**Computed Young's modulus, formation energy and maximum zone-centre phonon frequency without LO shift in crystals of four elements**

Calculations with PET-MAD-S 1.6 in UPET give the Young's modulus, formation energy and maximum zone-centre phonon frequency without LO shift of the 11 crystals of four elements listed here.

| crystal | Young's modulus (GPa) | formation energy (eV/atom) | max. phonon at Γ, no LO shift (cm⁻¹) |
|---|---|---|---|
| MgCuH3F (Amm2) | 63 | -0.6705 | 1437 |
| Ti2MoCN2 (Imm2) | 339 | -1.2352 | 666 |
| Ti2W3CN4 (P3m1) | 446 | -0.9176 | 666 |
| Hf3Al2WC2 (P3m1) | 276 | -0.6089 | 618 |
| HfRuWC (P-6m2) | 280 | -0.3034 | 616 |
| Sc2AgGeN4 (P-6m2) | 107 | -0.6900 | 603 |
| Zn3CdSeS3 (Pm) | 70 | -0.9269 | 328 |
| AlGa3In2Sb6 (Cm) | 65 | -0.2141 | 314 |
| KSc2AgTe4 (P2/m) | 35 | -1.1638 | 264 |
| Cd5PbTeSe5 (Cm) | 20 | -0.6615 | 193 |
| NaScBi2Sb2 (Amm2) | 27 | -0.3767 | 165 |

Among these crystals, the Young's modulus is highest for Ti2W3CN4 and lowest for Cd5PbTeSe5, at 446 GPa and 20 GPa respectively. On the whole, the maximum zone-centre phonon frequency without LO shift and the Young's modulus rise together: where the maximum zone-centre phonon frequency without LO shift is higher, the Young's modulus is mostly higher too. One counterexample is MgCuH3F, whose maximum zone-centre phonon frequency without LO shift of 1437 cm⁻¹ is higher than that of HfRuWC (616 cm⁻¹), although its Young's modulus, 63 GPa, is lower than the 280 GPa of HfRuWC. On average, the Young's modulus is 335 GPa for the 4 crystals that contain carbon and 55 GPa for the rest.

Whether every one of these crystals can actually be made is not something these calculations reveal. Some are known only on paper.